Calculated maximum zone-centre phonon frequency without LO shift, transverse speed of sound, Poisson's ratio and minimum optical phonon frequency of crystals of three elements

Each of the 17 crystals of three elements in this table comes with its maximum zone-centre phonon frequency without LO shift, transverse speed of sound, Poisson's ratio and minimum optical phonon frequency, as calculated with HSE06 in the unnamed plane-wave code.

| crystal | structure | max. phonon at Γ, no LO shift (cm⁻¹) | transverse speed of sound (km/s) | Poisson's ratio | min. optical phonon at Γ (cm⁻¹) |
|---|---|---|---|---|---|
| NbMoSi4 | C2/m | 409 | 5.2 | 0.187 | 203 |
| TaVB4 | Pmma | 966 | 5.2 | 0.193 | 128 |
| HfTi2C3 | Immm | 699 | 5.0 | 0.198 | 210 |
| NbV3C4 | Pm-3m | 764 | 6.2 | 0.201 | 232 |
| Ta2Al3Ni | P6_3/mmc | 552 | 3.7 | 0.210 | 116 |
| Zr3WSi2 | Fmm2 | 394 | 3.8 | 0.211 | 115 |
| Nb2CoSi2 | Immm | 491 | 4.5 | 0.239 | 122 |
| Al3Co4Si | R3 | 440 | 4.2 | 0.259 | 163 |
| Nb2CuSi2 | Immm | 457 | 4.0 | 0.260 | 133 |
| Al5InP6 | C222 | 452 | 4.1 | 0.267 | 95 |
| NbAl5Rh4 | P4/mmm | 417 | 3.8 | 0.269 | 79 |
| TaMoN2 | Pmma | 673 | 4.1 | 0.271 | 145 |
| Ta6RhIr | Pm-3 | 284 | 2.8 | 0.274 | 93 |
| La3YO | Pm-3m | 262 | 2.1 | 0.277 | 95 |
| AlCu2W | P4/mmm | 303 | 2.9 | 0.284 | 132 |
| La2CuPd | P4/mmm | 117 | 1.5 | 0.369 | 47 |
| GaNi4Ge3 | Im-3m | 226 | 1.5 | 0.440 | 62 |

The Poisson's ratio generally moves against the transverse speed of sound. Crystals with a higher transverse speed of sound mostly show a lower Poisson's ratio, even if not all of them do. Compare Al5InP6 with Ta2Al3Ni. Al5InP6 has a higher transverse speed of sound, 4.1 km/s against 3.7 km/s, and still its Poisson's ratio, at 0.267, is higher than that of Ta2Al3Ni, at 0.210. On average, the transverse speed of sound is 4.7 km/s for the 5 crystals that contain niobium and 3.4 km/s for the others.